Computed substitution energy and change in volume per atom of tin-doped crystals that contain sulfur

For 8 tin-doped crystals that contain sulfur, the substitution energy and change in volume per atom were computed with VASP using PBE. The values are collected in the table below.

| crystal | crystal structure | defect | substitution energy (eV) | change in volume (%) |
|---|---|---|---|---|
| PdSbS | P2_13 | Sn-doped, cell of 24 atoms | -0.20 | -0.327 |
| Ga3SbS4 | I4/mmm | Sn-doped, cell of 32 atoms | -0.53 | -0.205 |
| CuSbS2 | Pnma | Sn-doped, cell of 32 atoms | -0.18 | 0.253 |
| Rb2Sc2Bi2S | I4/mmm | Sn-doped, cell of 35 atoms | 0.60 | 0.339 |
| ZnAlInS4 | R3m | Sn-doped, cell of 28 atoms | 0.85 | 0.763 |
| AlInS3 | R3c | Sn-doped, cell of 30 atoms | 0.91 | 0.788 |
| VCu3S4 | P-43m | Sn-doped, cell of 32 atoms | 4.45 | 3.145 |
| B2TeS2 | I4_1md | Sn-doped, cell of 30 atoms | 1.35 | 8.948 |

- No crystal in the table exceeds Sn-doped B2TeS2 in change in volume per atom (8.948 %), and none falls below Sn-doped PdSbS (-0.327 %).
- Crystals with a larger change in volume per atom tend to have a higher substitution energy as well.
- Counter to this trend, the change in volume per atom of Sn-doped Ga3SbS4 (-0.205 %) is larger than that of Sn-doped PdSbS (-0.327 %), and yet the substitution energy of Sn-doped Ga3SbS4 (-0.53 eV) is lower than that of Sn-doped PdSbS (-0.20 eV).
- A mean change in volume per atom of -0.093 % holds for the 3 crystals that contain antimony, and one of 2.797 % for all other entries.

The defects are neutral, and their energies refer to atoms exchanged with the pure elements.